### Computed surface energy and ionisation energy of selected films that contain sulfur

The surface energy and ionisation energy of 14 films that contain sulfur are given in the table below. None of these values is measured: each was calculated with PBEsol in Quantum ESPRESSO.

| crystal | crystal structure | film | surface energy (J/m²) | ionisation energy (eV) |
|---|---|---|---|---|
| BaSnS2(010) | P2_1/c | 12.0 Å | 0.233 | 3.79 |
| HgS(110) | zinc blende | 14.6 Å | 0.241 | 5.48 |
| Zn2TeS(11-20) | P3m1 | 6.1 Å | 0.278 | 5.63 |
| Mg3Te2S(11-20) | P3m1 | 4.4 Å | 0.299 | 5.79 |
| CdHgS2(11-20) | P3m1 | 6.2 Å | 0.318 | 5.93 |
| ZnBeTeS(010) | Cm | 7.7 Å | 0.345 | 5.72 |
| MgHg2SeS2(11-20) | P3m1 | 6.3 Å | 0.350 | 5.63 |
| InCuTeS(11-20) | R3m | 6.3 Å | 0.369 | 4.75 |
| MgZn3Se2S2(11-20) | P3m1 | 5.9 Å | 0.424 | 6.01 |
| Pb6SeS5(10-10) | P-3m1 | 7.3 Å | 0.433 | 5.11 |
| Pb2TeS(11-20) | P3m1 | 6.5 Å | 0.465 | 4.65 |
| MgPb3S4(10-10) | R-3m | 5.8 Å | 0.521 | 4.66 |
| ZrS2(001) | P2_1/c | 6.2 Å | 0.642 | 6.42 |
| BaS(110) | rock salt | 9.1 Å | 0.688 | 3.93 |

Of the crystals in the table, ZrS2(001) has the highest ionisation energy (6.42 eV) and BaSnS2(010) has the lowest ionisation energy (3.79 eV). Knowing the surface energy of a crystal in this table does not say much about its ionisation energy.